Here we report the net spin moment per atom and band gap for 7 sheets that contain chlorine, all calculated with PBE using CP2K. Before these calculations, we relax all crystal structures with PBEsol.

\begin{tabular}{lrr}
\hline
crystal & net moment per atom (μB) & band gap (eV) \\
\hline
CdNiCl4 & 0.33 & 1.6 \\
NiHgCl4 & 0.33 & 1.5 \\
Cr3InCl4O4 & 0.75 & 1.2 \\
Fe2BiCl & 1.32 & 0.0 \\
Fe2AsCl & 1.20 & 0.0 \\
Fe2PCl & 1.20 & 0.0 \\
Fe2SbCl & 1.26 & 0.0 \\
\hline
\end{tabular}

The 4 crystals that contain iron have a mean net spin moment per atom of 1.25 μB. The others average 0.47 μB. A larger net spin moment per atom generally goes with a smaller band gap in this table.